**Computed maximum shift of a host atom and outward shift of the neighbours of point defects in crystals that contain antimony**

We calculated the maximum shift of a host atom and outward shift of the neighbours of 12 point defects in crystals that contain antimony with GFN1-xTB. The calculations were run in tblite 0.8.0, and the results are collected in the table below.

\begin{tabular}{lrrrr}
\hline
crystal & crystal structure & defect & max. shift of a host atom (Å) & mean outward shift of neighbours (Å) \\
\hline
Al6SbAs2P3 & C2 & P-on-As antisite, cell of 36 atoms & 0.1 & -0.052 \\
Al3GaSbAs2P & Amm2 & Ga-on-Al antisite (next to 2 As and 2 P), cell of 32 atoms & 0.1 & 0.062 \\
Ga6SbAs5 & P3m1 & As vacancy (site 5 of 5), cell of 35 atoms & 0.7 & -0.495 \\
Al7Sb2As2P3 & R3m & As vacancy (site 2 of 2), cell of 55 atoms & 0.7 & -0.588 \\
Pt7Sb & Fm-3m & Pt vacancy (next to 12 Pt), cell of 31 atoms & 0.1 & -0.096 \\
In6SbAsP4 & C222 & In vacancy (next to 4 P), cell of 23 atoms & 0.1 & 0.045 \\
B12BiSb2As3P6 & Pm & B vacancy (site 7 of 9), cell of 23 atoms & 0.3 & -0.154 \\
In4SbAs2P & Pmm2 & P-on-Sb antisite, cell of 32 atoms & 0.2 & -0.198 \\
Al2Ga4SbAs5 & P3m1 & As vacancy (site 1 of 5), cell of 35 atoms & 0.6 & -0.377 \\
Ga5SbAs4 & Cm & Sb-on-As antisite (site 2 of 4), cell of 30 atoms & 0.2 & 0.139 \\
Al3GaSbAs3 & R3m & Ga vacancy, cell of 31 atoms & 1.1 & -0.432 \\
B5SbAs4 & R3m & B vacancy (site 3 of 5), cell of 29 atoms & 0.1 & -0.146 \\
\hline
\end{tabular}

Among these crystals the outward shift of the neighbours is largest for the Sb-on-As antisite in Ga5SbAs4 and smallest for the As vacancy in Al7Sb2As2P3, with values of 0.139 Å and −0.588 Å. Broadly, the outward shift of the neighbours moves against the maximum shift of a host atom: a larger maximum shift of a host atom mostly goes with a smaller outward shift of the neighbours. Compare the Sb-on-As antisite in Ga5SbAs4 with the Pt vacancy in Pt7Sb: the maximum shift of a host atom of the Sb-on-As antisite in Ga5SbAs4 is larger (0.2 Å against 0.1 Å), while its outward shift of the neighbours is larger (0.139 Å against −0.096 Å). This runs against the tendency.